Listed below are 13 point defects in crystals that contain sulfur together with their outward shift of the neighbours, defect formation energy, maximum shift of a host atom and gap between filled and empty levels. These quantities were computed at the PBE+D3(BJ) level, and GPAW 26.7.0 was used for all calculations.

| crystal | crystal structure | defect | mean outward shift of neighbours (Å) | defect formation energy (eV) | max. shift of a host atom (Å) | gap between filled and empty levels (eV) |
|---|---|---|---|---|---|---|
| Ga2In2SeS3 | P3m1 | Ga vacancy (site 1 of 2), +1.5% biaxial strain in the (0001) plane, cell of 31 atoms | 0.147 | 3.0 | 1.047 | 0.00 |
| Ga3InSe2S2 | P3m1 | S-on-In antisite, cell of 32 atoms | 0.145 | 2.3 | 0.986 | 0.28 |
| Ga8Te3Se3S2 | Pm | Te vacancy (site 2 of 3), cell of 31 atoms | -0.108 | 2.2 | 0.689 | 0.20 |
| Ga4Te2SeS | P3m1 | Te vacancy (site 1 of 2), cell of 31 atoms | -0.290 | 2.1 | 0.307 | 0.15 |
| ZrS2 | CdI2 type | S vacancy, −4.5% biaxial strain in the (0001) plane, cell of 26 atoms | 0.252 | 3.2 | 0.261 | 0.00 |
| SnSeS | P3m1 | S-on-Sn antisite, cell of 27 atoms | -0.052 | 2.3 | 0.162 | 0.90 |
| GaInS2 | P6_3mc | Ga-on-In antisite, +1.5% biaxial strain in the (0001) plane, cell of 32 atoms | -0.135 | -0.3 | 0.148 | 0.74 |
| Mo4Te2Se3S3 | Pm | Se vacancy (site 2 of 3), cell of 23 atoms | -0.056 | 3.1 | 0.068 | 0.14 |
| Mo4SeS7 | Pm | S vacancy (site 3 of 7), cell of 23 atoms | -0.028 | 3.4 | 0.057 | 0.14 |
| Ga4TeSe2S | P3m1 | Se-on-Te antisite, cell of 32 atoms | -0.045 | -0.7 | 0.045 | 0.62 |
| ZrTiSe2S2 | P3m1 | S vacancy (next to 3 Zr), −3% biaxial strain in the (0001) plane, cell of 23 atoms | 0.024 | 3.4 | 0.042 | 0.00 |
| Sn3Se5S | P3m1 | S-on-Se antisite (site 2 of 5), cell of 36 atoms | -0.023 | -0.3 | 0.037 | 0.52 |
| Ga3InSe3S | P3m1 | S-on-Se antisite (site 1 of 3), cell of 32 atoms | -0.035 | -0.3 | 0.035 | 0.79 |

On the whole, crystals with a larger gap between filled and empty levels are found to have a lower defect formation energy. An exception is found for the S-on-Sn antisite in SnSeS and the S-on-Se antisite in Sn3Se5S. The gap between filled and empty levels of the S-on-Sn antisite in SnSeS is larger (0.90 eV against 0.52 eV), yet its defect formation energy is higher (2.3 eV against -0.3 eV). All defects are neutral, and their energies refer to atoms exchanged with the pure elements.